Effective hole mass, band gap and effective electron mass, computed for crystals of four elements

This table contains 7 crystals of four elements with their effective hole mass, band gap and effective electron mass, calculated with rVV10 in VASP 6.6.1. Before the property calculations, each structure was relaxed with r2SCAN. The data say nothing about whether the crystals can be prepared. Some of them are purely hypothetical.

| crystal | hole mass (mₑ) | band gap (eV) | electron mass (mₑ) |
|---|---|---|---|
| CaTi2PbO6 (P4mm) | 0.78 | 2.02 | 0.8 |
| K2AgSbBr6 (Fm-3m) | 0.33 | 0.74 | 0.3 |
| LuScAl2Se6 (P2_1/c) | 0.34 | 0.50 | 1.2 |
| Na2AgSbBr6 (Fm-3m) | 0.32 | 0.71 | 0.3 |
| Ti4PdPt3Si4 (P-43m) | 0.80 | 0.85 | 0.5 |
| Mg2ZnCdSe4 (Cm) | 0.29 | 1.22 | 0.1 |
| Sc2AlGaO6 (P-6m2) | 1.18 | 3.15 | 0.6 |

Effective electron mass and effective hole mass tend to rise together across the table. LuScAl2Se6 departs from the tendency relative to Ti4PdPt3Si4: effective electron mass 1.2 mₑ against 0.5 mₑ, effective hole mass 0.34 mₑ against 0.80 mₑ. Its effective hole mass is thus smaller although its effective electron mass is larger. Effective electron mass ranges from 0.1 mₑ for Mg2ZnCdSe4 to 1.2 mₑ for LuScAl2Se6.